The table below lists the lattice parameter a, band gap and density of 10 crystals of space group R3m, as calculated with vdW-DF-cx in VASP 6.6.1.

```
crystal	a (Å)	band gap (eV)	density (g/cm³)
NbO2	2.9790	0.00	5.5
NbTe2	3.6444	0.00	7.4
Hf2InC	3.2869	0.00	11.6
NbSe2	3.4368	0.00	6.5
Zn5TeS4	3.9059	0.15	4.6
GeSb2Se4	3.9960	0.20	5.9
Zn2TeS	4.0633	0.27	5.1
InSbSe3	4.0101	0.35	6.1
AlBAs2	3.6962	0.45	4.2
CdTe	4.6048	0.64	5.8
```

- Crystals with a larger band gap tend, on the whole, to have a larger lattice parameter a as well.
- AlBAs2 and GeSb2Se4 illustrate that the relation is not strict: AlBAs2 has the larger band gap of the two (0.45 eV against 0.20 eV), yet the smaller lattice parameter a (3.6962 Å against 3.9960 Å).
- Separating the 3 crystals that contain niobium from the others gives mean band gap values of 0.00 eV and 0.29 eV respectively.